### Table of maximum shift of a host atom, outward shift of the neighbours and gap between filled and empty levels for point defects in crystals that contain scandium

The data cover 8 point defects in crystals that contain scandium. Their maximum shift of a host atom, outward shift of the neighbours and gap between filled and empty levels were computed in VASP at the PBE+D3(BJ) level.

\begin{tabular}{lrrrrr}
\hline
crystal & crystal structure & defect & max. shift of a host atom (Å) & mean outward shift of neighbours (Å) & gap between filled and empty levels (eV) \\
\hline
Sc2Sb4Te3Se6 & Cm & Sc vacancy (next to 6 Se), cell of 29 atoms & 0.58 & 0.14 & 0.000 \\
ScSb3Te4Se2 & Pm & Sb vacancy (site 2 of 3), cell of 29 atoms & 0.55 & 0.08 & 0.000 \\
ScBi2SbTe6 & R3m & Te vacancy (site 2 of 6), cell of 29 atoms & 0.35 & -0.15 & 0.205 \\
ScSb3Te2Se4 & R3m & Se vacancy (next to 3 Sb and 3 Sc), cell of 29 atoms & 0.33 & 0.00 & 0.271 \\
ScSb3Te6 & R3m & Te vacancy (site 3 of 6), cell of 29 atoms & 0.32 & 0.29 & 0.000 \\
Sc2Te3 & R-3m & Te vacancy (3-fold site), cell of 34 atoms & 0.21 & 0.21 & 0.000 \\
ScSbTe2Se & R3m & Se vacancy, cell of 34 atoms & 0.14 & 0.14 & 0.090 \\
Sc2TeSe2 & R3m & Se vacancy (6-fold site), −1\% biaxial strain in the (0001) plane, cell of 34 atoms & 0.05 & 0.02 & 0.248 \\
\hline
\end{tabular}

Crystals with a larger outward shift of the neighbours mostly have a smaller gap between filled and empty levels. This is a tendency, and exceptions occur. Against the trend, the gap between filled and empty levels of the Se vacancy in ScSbTe2Se is larger than that of the Sb vacancy in ScSb3Te4Se2, at 0.090 eV against 0.000 eV. This holds although the outward shift of the neighbours of the Se vacancy in ScSbTe2Se is larger, at 0.14 Å against 0.08 Å.